Calculated minimum direct gaps for a set of crystals of three elements

For 12 crystals of three elements, the minimum direct gaps given here were obtained from calculations with PBEsol, performed in SIESTA. Prior to these calculations, the structures were relaxed with HSE06. The column for mean atomic mass is derived from the composition of each crystal rather than from the calculations.

```
crystal            minimum direct gap (eV)  mean atomic mass (u)
Pb5Te3Se2 (R-3m)                      0.59                 157.7
AgInTe2 (I-42d)                       0.16                 119.5
Ag2SiSe3 (Cmc2_1)                     0.90                  80.1
Ba3SnO4 (Amm2)                        2.36                  74.3
BiFeO3 (R3c)                          0.97                  62.6
NbBiO4 (P2/c)                         2.17                  61.0
SrZn2P2 (P-3m1)                       0.97                  56.1
LaNbO4 (I4_1/a)                       4.22                  49.3
YNbO4 (I4_1/a)                        4.02                  41.0
Li3BiO4 (I-43m)                       1.32                  36.7
ScNbO4 (I4_1/a)                       3.59                  33.6
Ca2GeO4 (I4/mmm)                      3.62                  31.0
```

A higher mean atomic mass is, for the most part, accompanied by a smaller minimum direct gap. A counterexample is provided by Ba3SnO4 and SrZn2P2. With a mean atomic mass of 74.3 u, Ba3SnO4 exceeds the 56.1 u of SrZn2P2 in this respect, yet its minimum direct gap is larger: 2.36 eV, as opposed to 0.97 eV for SrZn2P2. The values of the minimum direct gap span the interval between 0.16 eV, found for AgInTe2, and 4.22 eV, found for LaNbO4. A comparison of averages gives a mean minimum direct gap of 3.50 eV for the 4 crystals that contain niobium, against 1.36 eV for all other entries. The series ScNbO4 3.59 eV, YNbO4 4.02 eV, LaNbO4 4.22 eV, in which one element is exchanged for heavier members of its group, shows a minimum direct gap that increases at each step.